Calculated values of formation energy, volume per atom and density for crystals of two elements

For 11 crystals of two elements, the formation energy, volume per atom and density were calculated with PET-OMat-S, using UPET. The results are collected in the following table. No calculation was needed for the mean atomic mass, which was obtained from the formula of each crystal.

| crystal | mean atomic mass (u) | formation energy (eV/atom) | volume per atom (Å³) | density (g/cm³) |
|---|---|---|---|---|
| SiB4 (R-3m) | 14 | 0.2452 | 9.03 | 2.62 |
| Mn5Mo3 (P4/mmm) | 70 | 0.1044 | 13.05 | 8.95 |
| AuSn3 (P4/mmm) | 138 | 0.0539 | 26.92 | 8.53 |
| Ge3Sn5 (Cm) | 101 | 0.0420 | 31.70 | 5.31 |
| LuZr (Cm) | 133 | 0.0405 | 25.94 | 8.52 |
| RhRu5 (P-6m2) | 101 | -0.0025 | 13.81 | 12.19 |
| Ta3Sn (Pm-3n) | 165 | -0.0377 | 18.84 | 14.57 |
| ZnAu5 (R32) | 175 | -0.0937 | 17.52 | 16.59 |
| CoGe (C2/m) | 66 | -0.2171 | 13.39 | 8.16 |
| MgAu (CsCl type) | 111 | -0.6151 | 18.04 | 10.18 |
| ZrS (NiAs type) | 62 | -1.6092 | 17.70 | 5.78 |

Where the density was higher, the mean atomic mass was mostly higher too. An exception was found in RhRu5 and AuSn3. Although the density was higher for RhRu5 (12.19 g/cm³) than for AuSn3 (8.53 g/cm³), the mean atomic mass of RhRu5 was lower: 101 u against 138 u. The heavier atoms of AuSn3 did not make it the denser crystal. Its volume per atom was 26.92 Å³, while that of RhRu5 was 13.81 Å³, and this difference in volume more than made up for the difference in mass. Splitting the table into the 3 crystals that contain gold and the rest gave mean values of the density of 11.77 g/cm³ and 8.26 g/cm³, respectively.